# Crystals of the CsCl type: calculated Drude plasma energy, density of states near the Fermi level and Young's modulus

Using the unnamed code at the PBEsol level, I obtained the Drude plasma energy, density of states near the Fermi level and Young's modulus for 9 crystals of the CsCl type, as tabulated below.

```
crystal  Drude plasma energy (eV)  DOS within 0.2 eV of the Fermi level (states/eV per atom)  Young's modulus (GPa)
HfOs                        4.513                                                      0.180                  317.3
HfRu                        4.411                                                      0.216                  269.9
TiRu                        4.963                                                      0.268                  300.9
ZrRu                        4.961                                                      0.298                  223.0
LuAg                        5.340                                                      0.535                   95.8
YAu                         5.378                                                      0.603                   87.3
SrCd                        4.848                                                      0.703                   44.1
AlRu                        7.900                                                      0.778                  296.8
MgSc                        4.294                                                      1.236                   75.4
```

At the upper end of the Young's modulus values lies HfOs with 317.3 GPa. At the lower end lies SrCd with 44.1 GPa. As a rule, though not without exceptions, the crystals with a higher density of states near the Fermi level are those whose Young's modulus is lower. An exception: AlRu has a higher density of states near the Fermi level than LuAg (0.778 states/eV per atom against 0.535 states/eV per atom), yet its Young's modulus of 296.8 GPa is higher than the 95.8 GPa of LuAg. The Young's modulus neither rises nor falls steadily in the series TiRu 300.9 GPa, ZrRu 223.0 GPa, HfRu 269.9 GPa.